Calculated bulk modulus, Debye temperature, elastic constant C11 and shear modulus for crystals of four elements

The bulk modulus, Debye temperature, elastic constant C11 and shear modulus shown here for 12 crystals of four elements were obtained by calculation, with PBE as the method and the unnamed code as the program.

| crystal | structure | bulk modulus (GPa) | elastic Debye temperature (K) | C11 (GPa) | shear modulus (GPa) |
|---|---|---|---|---|---|
| K2TaVO6 | P4/mmm | 177.5 | 667.65 | 372.2 | 120.21 |
| TiNbAl2Ru4 | R-3m | 219.5 | 469.68 | 355.7 | 102.53 |
| Ti2AlCuO6 | R3 | 186.2 | 619.05 | 326.1 | 74.82 |
| Li2TaAsO6 | R-3 | 161.3 | 655.95 | 297.6 | 112.38 |
| ZnCdGe2O6 | R3 | 89.9 | 393.64 | 277.9 | 42.93 |
| Ba2GaSbO6 | P4/mmm | 124.9 | 486.21 | 248.8 | 84.82 |
| Sc2InCuO4 | P-6m2 | 120.9 | 453.76 | 203.4 | 53.34 |
| CaMgTi2P4 | P4/mmm | 89.9 | 496.09 | 193.0 | 50.50 |
| LuScPt2Bi2 | R3m | 94.8 | 213.46 | 150.2 | 40.47 |
| Al4SbAsP2 | R3m | 67.4 | 402.30 | 125.9 | 39.21 |
| La2TlCdAg4 | P4/mmm | 59.4 | 129.74 | 73.8 | 10.88 |
| MgHgTeSe | P3m1 | 37.4 | 162.58 | 59.2 | 13.36 |

No crystal in the table exceeds K2TaVO6 in Debye temperature, which reaches 667.65 K there, and none falls below La2TlCdAg4, at 129.74 K. The Debye temperature and the shear modulus tend to move together. A higher Debye temperature usually comes with a higher shear modulus, but not in every case. Ti2AlCuO6 does not fit this tendency: its Debye temperature is higher than that of TiNbAl2Ru4 (619.05 K against 469.68 K), yet its shear modulus is lower (74.82 GPa against 102.53 GPa). The mean Debye temperature is 546.04 K for the 6 crystals that contain oxygen and 312.31 K for all the others.